Density of states near the Fermi level, change in volume per atom and distance to the site's neighbours across point defects in crystals that contain tin

The table holds calculated density of states near the Fermi level, change in volume per atom and distance to the site's neighbours for 10 point defects in crystals that contain tin. All runs used r2SCAN+rVV10 in the unnamed code.

| crystal | crystal structure | defect | DOS within 0.4 eV of the Fermi level (states/eV per atom) | change in volume (%) | mean distance to neighbours (Å) |
|---|---|---|---|---|---|
| SnO | P4/nmm | Ge-doped, cell of 32 atoms | 0.038 | -1.11 | 2.07 |
| GeSn6C5 | P3m1 | 5.56% Ga | 0.067 | -1.59 | 2.07 |
| Si2GeSnC2 | P3m1 | B-doped, cell of 36 atoms | 0.072 | 0.72 | 2.08 |
| Sn | diamond | Ni-doped, cell of 32 atoms | 0.261 | -2.58 | 2.45 |
| Ir5Sn7 | I4mm | Pt-doped, cell of 36 atoms | 0.313 | 0.37 | 2.80 |
| AuSn | NiAs type | Re-doped, cell of 32 atoms | 0.369 | -1.24 | 2.76 |
| CoSn2 | I4/mcm | Pb-doped, cell of 24 atoms | 0.490 | 0.89 | 3.16 |
| Nb4Sn3 | I4/mmm | Al-doped, cell of 35 atoms | 0.530 | -0.82 | 3.13 |
| Ni4CuAuSn2 | R-3m | 6.25% Co | 0.555 | -0.11 | 2.79 |
| LaNi2SiSn | I4mm | Ga-doped, cell of 25 atoms | 0.675 | 0.92 | 2.54 |

The highest density of states near the Fermi level in the table belongs to Ga-doped LaNi2SiSn, at 0.675 states/eV per atom, and the lowest to Ge-doped SnO, at 0.038 states/eV per atom. As a rule, the density of states near the Fermi level is higher where the distance to the site's neighbours is larger, with some exceptions. I note an exception in Pt-doped Ir5Sn7 and Ga-doped LaNi2SiSn. The distance to the site's neighbours is 2.80 Å for Pt-doped Ir5Sn7 and 2.54 Å for Ga-doped LaNi2SiSn, and the density of states near the Fermi level is 0.313 states/eV per atom and 0.675 states/eV per atom, so the density of states near the Fermi level of Pt-doped Ir5Sn7 is lower. A second exception: Pb-doped CoSn2 has the larger distance to the site's neighbours (3.16 Å against 2.79 Å for Ni4CuAuSn2 with 6.25% Co), yet its density of states near the Fermi level is lower (0.490 states/eV per atom against 0.555 states/eV per atom).